Mean nearest-neighbour distance, density and maximum atomic spin moment of crystals of space group I-42m

Here we give calculated mean nearest-neighbour distance, density and maximum atomic spin moment for 8 crystals of space group I-42m. All values come from r2SCAN runs in VASP.

\begin{tabular}{lrrr}
\hline
crystal & mean nearest-neighbour distance (Å) & density (g/cm³) & max. spin moment of an atom (μB) \\
\hline
Cu3BiO4 & 2.0411 & 8.2 & 0.34 \\
Hf2TiNbO8 & 1.9739 & 8.1 & 0.79 \\
SrCaRu2O6 & 2.0587 & 6.0 & 1.43 \\
MnCu2SnTe4 & 2.6286 & 5.7 & 4.33 \\
CoCu2GeSe4 & 2.3943 & 5.6 & 2.33 \\
MnCu2SnSe4 & 2.4534 & 5.4 & 4.35 \\
TiCoCu2Se4 & 2.4089 & 5.3 & 2.35 \\
CoCu2SiS4 & 2.2031 & 4.1 & 2.35 \\
\hline
\end{tabular}

The highest density in the table belongs to Cu3BiO4 (8.2 g/cm³), the lowest to CoCu2SiS4 (4.1 g/cm³). As the density rises, the maximum atomic spin moment mostly drops, though not in every case.

Despite a density of 5.4 g/cm³, higher than the 4.1 g/cm³ of CoCu2SiS4, MnCu2SnSe4 has a maximum atomic spin moment of 4.35 μB, which is larger than the 2.35 μB of CoCu2SiS4. The 3 crystals that contain oxygen have a mean density of 7.4 g/cm³, the others 5.2 g/cm³. For MnCu2SnSe4 and TiCoCu2Se4, the density barely differs (5.4 g/cm³, 5.3 g/cm³), while the maximum atomic spin moment does (4.35 μB, 2.35 μB).

Some of these crystals exist only on paper, and calculations like these cannot tell which ones can be made.